Table of density, effective hole mass, minimum direct gap and formation energy for 11 crystals of space group Cm that contain sulfur. The calculations were done in VASP with PBEsol.

| crystal | density (g/cm³) | hole mass (mₑ) | minimum direct gap (eV) | formation energy (eV/atom) |
|---|---|---|---|---|
| Cd4Se3S | 5.45 | 0.19 | 0.61 | -0.5695 |
| Cd3Se2S | 5.39 | 0.23 | 0.62 | -0.5741 |
| Zn5PbSe3S3 | 5.25 | 0.64 | 1.50 | -0.6069 |
| Cd7HgS8 | 5.18 | 0.27 | 0.85 | -0.5631 |
| Mg2BeCdS4 | 2.99 | 0.62 | 2.46 | -1.0721 |
| Cd5HgSeS5 | 5.44 | 0.24 | 0.61 | -0.5345 |
| Zn2Be2Te3S | 5.17 | 0.26 | 1.27 | -0.4683 |
| Pt4Se3S5 | 7.54 | 0.74 | 0.89 | -0.4073 |
| Sc2Sb2Te3S3 | 5.04 | 0.26 | 0.99 | -0.7876 |
| Cd5Se2S3 | 5.19 | 0.23 | 0.72 | -0.5917 |
| Zn4Te3S | 5.48 | 0.23 | 0.63 | -0.4606 |

There is a general tendency for a larger minimum direct gap to come with a larger effective hole mass. Compare Mg2BeCdS4 with Pt4Se3S5: minimum direct gap is 2.46 eV and 0.89 eV, effective hole mass is 0.62 mₑ and 0.74 mₑ. So Mg2BeCdS4 has the larger minimum direct gap but the smaller effective hole mass.

Calculations of this kind don't show whether all of these crystals can be made, and some exist only on paper.